The following table holds 8 point defects in crystals that contain arsenic. For each of them the outward shift of the neighbours and gap between filled and empty levels were calculated with PBEsol, and the program used was VASP.

| crystal | crystal structure | defect | mean outward shift of neighbours (Å) | gap between filled and empty levels (eV) |
|---|---|---|---|---|
| GaB2Sb2As | Imm2 | Ga-on-B antisite, cell of 30 atoms | 0.25 | 0.400 |
| Al3AsPN | Imm2 | Al-on-P antisite, cell of 30 atoms | 0.17 | 0.059 |
| AlGa2As3 | Imm2 | As-on-Al antisite, cell of 30 atoms | 0.12 | 0.426 |
| GaInAs2 | R3m | As-on-Ga antisite, cell of 28 atoms | 0.11 | 0.417 |
| B3SbAsP | P3m1 | B vacancy (next to 1 As and 3 P), cell of 23 atoms | 0.04 | 0.000 |
| ZnGeAs2 | I-42d | Zn vacancy, cell of 31 atoms | -0.30 | 0.000 |
| Ga5Sb2As3 | R3m | As vacancy (site 2 of 3), cell of 29 atoms | -0.32 | 0.000 |
| AlGa3Sb3As | R3m | Sb vacancy (site 3 of 3), −1.5% biaxial strain in the (0001) plane, cell of 31 atoms | -0.43 | 0.000 |

Averaged over the 5 crystals that contain gallium, the gap between filled and empty levels is 0.249 eV, compared with 0.020 eV for the remaining crystals. If we compare two crystals, the one with the larger outward shift of the neighbours will in most cases also have the larger gap between filled and empty levels. One exception: the Ga-on-B antisite in GaB2Sb2As has a larger outward shift of the neighbours than the As-on-Al antisite in AlGa2As3 (0.25 Å against 0.12 Å), while its gap between filled and empty levels is smaller (0.400 eV against 0.426 eV).